Here 11 magnesium-doped crystals that contain oxygen are listed with distance to the site's neighbours and change in volume per atom. These values were calculated in VASP with PBEsol.

```
crystal	crystal structure	defect	mean distance to neighbours (Å)	change in volume (%)
HfO2	Pca2_1	Mg-doped, cell of 24 atoms	2.1912	0.40
NaNO3	R-3c	Mg-doped, cell of 40 atoms	2.1115	-3.58
Li3TaO4	I-43m	Mg-doped, cell of 32 atoms	2.0953	0.50
GaBO3	R-3c	Mg-doped, cell of 40 atoms	2.0768	1.19
LiNbO2	P6_3/mmc	Mg-doped, cell of 32 atoms	2.0696	0.63
Ga2O3	R-3c	Mg-doped, cell of 40 atoms	2.0661	0.49
TiVO3	R3c	Mg-doped, cell of 40 atoms	2.0588	0.27
LaYAl2O6	R32	Mg-doped, cell of 40 atoms	2.0091	1.64
CoAgO2	P6_3/mmc	Mg-doped, cell of 32 atoms	2.0064	1.14
Cu2O	Pn-3m	Mg-doped, cell of 24 atoms	1.9145	2.13
InCuO2	P6_3/mmc	Mg-doped, cell of 32 atoms	1.8796	1.47
```

The distance to the site's neighbours and the change in volume per atom tend to move in opposite directions in this table. Compare Mg-doped Li3TaO4 with Mg-doped TiVO3. The distance to the site's neighbours of Mg-doped Li3TaO4 is larger: 2.0953 Å against 2.0588 Å. The change in volume per atom of Mg-doped Li3TaO4 is larger: 0.50 % against 0.27 %. At 2.1912 Å, Mg-doped HfO2 has the largest distance to the site's neighbours in the table. At the other end stands Mg-doped InCuO2, with 1.8796 Å.